Point defects in crystals that contain nickel: calculated density of states near the Fermi level, change in volume per atom, substitution energy and distance to the site's neighbours

The following table gives calculated values of density of states near the Fermi level, change in volume per atom, substitution energy and distance to the site's neighbours for 9 point defects in crystals that contain nickel. The calculations were carried out in Quantum ESPRESSO at the PBE level.

```
crystal     crystal structure                      defect  DOS within 0.4 eV of the Fermi level (states/eV per atom)  change in volume (%)  substitution energy (eV)  mean distance to neighbours (Å)
ZrNi2             cubic Laves   Y-doped, cell of 24 atoms                                                       1.01                   1.3                      0.16                             2.97
V6Ni16Si7               Fm-3m  Ge-doped, cell of 29 atoms                                                       0.93                   1.2                      1.08                             2.29
AlNi                     R-3m  Cd-doped, cell of 32 atoms                                                       0.52                   1.5                      1.60                             2.70
NiRuSi4                P4/mmm  Mn-doped, cell of 24 atoms                                                       0.42                  -1.2                      0.62                             2.38
Al2NiAgRu                I4mm  Pd-doped, cell of 25 atoms                                                       0.42                   0.7                     -1.12                             2.73
NiCu6Pt                P4/mmm  Zn-doped, cell of 32 atoms                                                       0.42                   0.8                     -0.56                             2.59
LiNiO2               I4_1/amd  Zn-doped, cell of 32 atoms                                                       0.37                   2.1                      1.46                             2.05
CoNi2RuSi8             P4/mmm  Al-doped, cell of 24 atoms                                                       0.26                   3.4                      1.91                             2.57
NiSi2                fluorite  Mn-doped, cell of 24 atoms                                                       0.25                  -1.0                     -0.27                             2.31
```

Within the table, Al-doped CoNi2RuSi8 has the highest substitution energy, at 1.91 eV, while Pd-doped Al2NiAgRu has the lowest, at -1.12 eV. As a rule, though not without exceptions, the crystals with a larger change in volume per atom are also those with a higher substitution energy. Not all crystals follow the trend, as Zn-doped NiCu6Pt and Mn-doped NiRuSi4 show. The change in volume per atom is larger for Zn-doped NiCu6Pt (0.8 % versus -1.2 %), but the substitution energy of Zn-doped NiCu6Pt, -0.56 eV, is lower than that of Mn-doped NiRuSi4, 0.62 eV. Energies of the defects are given for neutral defects and for exchange of atoms with the pure elements.